Computed maximum atomic spin moments of crystals that contain vanadium

The table lists the maximum atomic spin moments of 18 crystals that contain vanadium, which we calculate with PBEsol in Quantum ESPRESSO. We take the mean atomic mass directly from the formula, not from the calculations.

| crystal | mean atomic mass (u) | max. spin moment of an atom (μB) |
|---|---|---|
| V2CdSnO6 (R3) | 42.90 | 0.9 |
| La2VCrO6 (R-3) | 47.68 | 2.3 |
| Zr2HfVO8 (P-4m2) | 44.99 | 0.9 |
| ZrVH3 (Cmcm) | 29.04 | 0.3 |
| V3WO8 (C2/m) | 38.72 | 1.1 |
| ZrVO4 (P-4m2) | 34.36 | 0.9 |
| TiVCo4Sn2 (P4/mmm) | 71.50 | 1.1 |
| Ti3VO8 (C222) | 26.88 | 0.7 |
| VCo6Si3Ge3 (P6mm) | 54.36 | 0.5 |
| VCr2O6 (P4_2/mnm) | 27.88 | 1.8 |
| YVSi2S2 (P4mm) | 43.36 | 0.3 |
| VO2 (I4_1/amd) | 27.65 | 0.8 |
| VNiSb (half-Heusler) | 77.13 | 1.6 |
| ZrTi2VS8 (P2/m) | 41.20 | 0.7 |
| Ti2TaVO8 (Pmm2) | 37.97 | 1.0 |
| ZrHf2V2O10 (R3m) | 47.34 | 0.9 |
| V2AlO4 (Imma) | 27.55 | 1.8 |
| YVO3 (Imma) | 37.57 | 1.4 |

The mean atomic mass does not follow the maximum atomic spin moment in any clear way across these crystals.